# Entropy at 298 K, heat capacity at 300 K, longitudinal speed of sound and Grüneisen parameter for a set of crystals of space group Immm that contain oxygen

Calculations with PBEsol in VASP were carried out for 20 crystals of space group Immm that contain oxygen, and the resulting entropy at 298 K, heat capacity at 300 K, longitudinal speed of sound and Grüneisen parameter are collected in the table.

\begin{tabular}{lrrrr}
\hline
crystal & entropy at 298 K (J/(K·mol of atoms)) & isobaric heat capacity at 300 K (J/(K·mol of atoms)) & longitudinal speed of sound (km/s) & Grüneisen parameter at 300 K \\
\hline
Ba2CuO3 & 29.38 & 22.93 & 4.8 & 1.9 \\
Ge3PbO8 & 17.85 & 18.73 & 6.4 & 1.6 \\
Ca2CuO3 & 21.49 & 21.34 & 7.0 & 1.6 \\
WSn3O8 & 20.18 & 20.15 & 6.0 & 1.5 \\
Sr2CuO3 & 24.77 & 22.04 & 5.8 & 1.5 \\
WGe3O8 & 16.53 & 18.96 & 7.1 & 1.5 \\
NaO & 23.90 & 22.09 & 5.8 & 1.5 \\
RbO & 35.53 & 23.26 & 3.4 & 1.4 \\
W3SnO8 & 18.74 & 19.60 & 6.1 & 1.2 \\
Si3GeO8 & 9.71 & 15.03 & 10.5 & 1.2 \\
SiGe3O8 & 12.63 & 16.69 & 8.8 & 1.2 \\
Ge3SnO8 & 15.64 & 18.00 & 7.5 & 1.2 \\
Hf3SiO8 & 17.90 & 18.44 & 6.6 & 1.1 \\
SiSn3O8 & 16.37 & 18.07 & 7.1 & 1.0 \\
HfGe3O8 & 16.74 & 18.24 & 7.3 & 1.0 \\
GeSn3O8 & 17.66 & 18.65 & 6.9 & 1.0 \\
Hf3GeO8 & 19.21 & 19.04 & 6.4 & 0.9 \\
Sn3PbO8 & 20.12 & 19.34 & 6.0 & 0.8 \\
HfSn3O8 & 18.92 & 19.02 & 6.5 & 0.7 \\
Hf3SnO8 & 19.93 & 19.25 & 6.3 & 0.7 \\
\hline
\end{tabular}

On the whole, heat capacity at 300 K increases along with entropy at 298 K: where the entropy at 298 K is higher, the heat capacity at 300 K is usually higher too. Exceptions exist, such as Hf3SiO8 compared with WGe3O8. The entropy at 298 K of Hf3SiO8 (17.90 J/(K·mol of atoms)) is higher than that of WGe3O8 (16.53 J/(K·mol of atoms)), but its heat capacity at 300 K (18.44 J/(K·mol of atoms)) is lower than 18.96 J/(K·mol of atoms). In terms of entropy at 298 K, RbO comes out on top with 35.53 J/(K·mol of atoms), and Si3GeO8 at the bottom with 9.71 J/(K·mol of atoms). A steady increase in entropy at 298 K is seen when one element is replaced by the next one down its group: Hf3SiO8 17.90 J/(K·mol of atoms), Hf3GeO8 19.21 J/(K·mol of atoms), Hf3SnO8 19.93 J/(K·mol of atoms). A mean entropy at 298 K of 14.15 J/(K·mol of atoms) is obtained for the 4 crystals that contain silicon, compared with 21.04 J/(K·mol of atoms) for the others.